This exercise uses 10 crystals of space group P-4m2. Their formation energy and mean nearest-neighbour distance come from calculations with LAK in VASP. Note the mean atomic mass column. It is taken from the formula, not from the calculations.

```json
[
  {"crystal": "HfSiGe2", "formation energy (eV/atom)": 0.396, "mean atomic mass (u)": 87.96, "mean nearest-neighbour distance (Å)": 2.53},
  {"crystal": "SiGe2Sn", "formation energy (eV/atom)": 0.101, "mean atomic mass (u)": 73.01, "mean nearest-neighbour distance (Å)": 2.53},
  {"crystal": "GaAlAs2", "formation energy (eV/atom)": -0.536, "mean atomic mass (u)": 61.64, "mean nearest-neighbour distance (Å)": 2.49},
  {"crystal": "GaIn3N4", "formation energy (eV/atom)": -0.273, "mean atomic mass (u)": 58.78, "mean nearest-neighbour distance (Å)": 2.12},
  {"crystal": "HfSiC2", "formation energy (eV/atom)": -0.075, "mean atomic mass (u)": 57.65, "mean nearest-neighbour distance (Å)": 2.01},
  {"crystal": "LaNbO4", "formation energy (eV/atom)": -3.099, "mean atomic mass (u)": 49.30, "mean nearest-neighbour distance (Å)": 2.18},
  {"crystal": "GeSiC2", "formation energy (eV/atom)": 0.050, "mean atomic mass (u)": 31.18, "mean nearest-neighbour distance (Å)": 1.93},
  {"crystal": "NbAlO4", "formation energy (eV/atom)": -2.840, "mean atomic mass (u)": 30.65, "mean nearest-neighbour distance (Å)": 1.92},
  {"crystal": "ZrTiSi2O8", "formation energy (eV/atom)": -3.194, "mean atomic mass (u)": 26.94, "mean nearest-neighbour distance (Å)": 1.66},
  {"crystal": "Al2PN", "formation energy (eV/atom)": -0.847, "mean atomic mass (u)": 24.74, "mean nearest-neighbour distance (Å)": 2.07}
]
```

The formation energy and the mean atomic mass mostly rise together. A crystal with a higher formation energy usually has a higher mean atomic mass. The trend fails for GeSiC2 and GaAlAs2. Their formation energy values are 0.050 eV/atom and -0.536 eV/atom. Their mean atomic mass values are 31.18 u and 61.64 u. The mean atomic mass of GeSiC2 is lower, although its formation energy is higher. On average, the formation energy is -3.044 eV/atom for the crystals that contain oxygen, of which there are 3. It is -0.169 eV/atom for the rest. HfSiGe2 has the highest formation energy in the table, 0.396 eV/atom. The lowest formation energy belongs to ZrTiSi2O8, with -3.194 eV/atom.